## Calculated mean nearest-neighbour distance and work function for films that contain ruthenium

The table below lists the mean nearest-neighbour distance and work function of 7 films that contain ruthenium, calculated with PBEsol in the unnamed code.

| crystal | crystal structure | film | mean nearest-neighbour distance (Å) | work function (eV) |
|---|---|---|---|---|
| Mg3RuC4(100) | Immm | 3.4 Å | 1.764 | 2.94 |
| Al3Ru2(001) | I4/mmm | 21.4 Å | 2.523 | 3.32 |
| CoNi2RuSi4(010) | – | 12 Å, Ru at the surface | 2.260 | 4.33 |
| Co4Ru(001) | C2/m | 10.5 Å | 2.417 | 4.39 |
| RuO2(001) | rutile | 15.5 Å | 1.906 | 4.41 |
| NiRu4(10-10) | – | 12 Å, Ni at the surface | 2.563 | 5.15 |
| PdRu3(111) | Cu3Au type | 8.7 Å | 2.587 | 5.17 |

The work function ranges from 2.94 eV for Mg3RuC4(100) to 5.17 eV for PdRu3(111). Crystals with a larger mean nearest-neighbour distance mostly have a larger work function as well. Compare Al3Ru2(001) and RuO2(001): the mean nearest-neighbour distance is larger for Al3Ru2(001) (2.523 Å, against 1.906 Å), but the work function is smaller (3.32 eV, against 4.41 eV).